## Calculated substitution energy and change in volume per atom of bismuth-doped crystals that contain sulfur

Using LDA in CP2K, I worked out the substitution energy and change in volume per atom for 12 bismuth-doped crystals that contain sulfur, and these calculated values make up the table below.

```
crystal,crystal structure,defect,substitution energy (eV),change in volume (%)
GeSb2Te3S,R3m,"Bi-doped, cell of 28 atoms",-0.15,0.5
Sn2TeSeS2,P3m1,"Bi-doped, −2% biaxial strain in the (0001) plane, cell of 24 atoms",0.04,2.8
Sn2TeS,R-3m,"Bi-doped, cell of 28 atoms",0.71,0.5
SnPbTeS,R3m,"Bi-doped, cell of 28 atoms",0.75,0.5
ZnPbS2,R-3m,"Bi-doped, −4.5% biaxial strain in the (0001) plane, cell of 32 atoms",1.14,-0.6
Mo2TeSe2S,P3m1,"Bi-doped, +1.6% biaxial strain in the (0001) plane, cell of 24 atoms",1.28,0.1
MoSnS4,P-6m2,"Bi-doped, cell of 24 atoms",1.52,1.6
Y2CdS4,spinel,"Bi-doped, cell of 28 atoms",1.80,2.0
Pb4Se3S,R-3m,"Bi-doped, cell of 32 atoms",1.84,0.7
TiSnS4,P-3m1,"Bi-doped, −1.2% biaxial strain in the (0001) plane, cell of 24 atoms",2.18,1.2
GaS,R-3m,"Bi-doped, cell of 52 atoms",2.84,1.8
TiS2,CdI2 type,"Bi-doped, +1% biaxial strain in the (0001) plane, cell of 27 atoms",4.64,0.4
```

Of the crystals in the table, Bi-doped Sn2TeSeS2 has the largest change in volume per atom (2.8 %) and Bi-doped ZnPbS2 has the smallest change in volume per atom (-0.6 %). I could not find a clear connection between the change in volume per atom and the substitution energy in these results. Each defect is neutral, and its energy is calculated for atoms exchanged with the pure elements.